VASP was used with PBE+D3(BJ) to calculate the maximum gap near the Fermi level and maximum shift of a host atom of the 8 antimony vacancies tabulated below.

```
crystal       crystal structure                                                defect  max. gap near the Fermi level (eV)  max. shift of a host atom (Å)
Sb2TeSe                    P3m1            Sb vacancy (site 1 of 6), cell of 35 atoms                                0.21                          0.182
Sb2Te2S                    P3m1            Sb vacancy (site 5 of 6), cell of 44 atoms                                0.26                          0.298
Sb4Te5Se                   R-3m  Sb vacancy (next to 3 Se and 3 Te), cell of 29 atoms                                0.29                          0.155
BiSb3Te5Se                  R3m            Sb vacancy (site 2 of 3), cell of 29 atoms                                0.31                          0.150
Bi2Sb2Te3S3                 R3m            Sb vacancy (site 2 of 2), cell of 29 atoms                                0.32                          0.124
Sb2As2Te3Se3                R3m            Sb vacancy (site 1 of 2), cell of 29 atoms                                0.32                          0.323
ScSb3Te4Se2                  Pm            Sb vacancy (site 2 of 3), cell of 29 atoms                                0.34                          0.552
BiSbTe3                     R3m                          Sb vacancy, cell of 34 atoms                                0.36                          0.131
```

Of the crystals listed, the Sb vacancy in Bi2Sb2Te3S3 has the smallest maximum shift of a host atom (0.124 Å) and the Sb vacancy in ScSb3Te4Se2 the largest (0.552 Å). No consistent link between maximum shift of a host atom and maximum gap near the Fermi level is apparent in these data. The mean maximum shift of a host atom is 0.135 Å for the 3 crystals that contain bismuth and 0.302 Å for those that do not.